Calculated volume per atom and formation energy of crystals that contain ruthenium

For 8 crystals that contain ruthenium, the table gives the volume per atom and formation energy. The calculations used r2SCAN as implemented in VASP.

```
crystal,volume per atom (Å³),formation energy (eV/atom)
BaRuO3 (cubic perovskite),13.049,-2.06
SrRuO3 (P6_3/mmc),12.405,-2.02
Al6Co2RhRu3 (Cmmm),12.637,-0.77
Ti5Al10Ru (P4mm),15.446,-0.49
Co2NiRuSi8 (Pmmm),13.174,-0.38
CoNiRuSi6 (I4mm),13.357,-0.37
CoRu3 (Pmm2),12.882,0.13
RhRu3N (Pm-3m),12.544,0.28
```

We find no clear link between the formation energy and the volume per atom here. The volume per atom ranges from 12.405 Å³ for SrRuO3 to 15.446 Å³ for Ti5Al10Ru.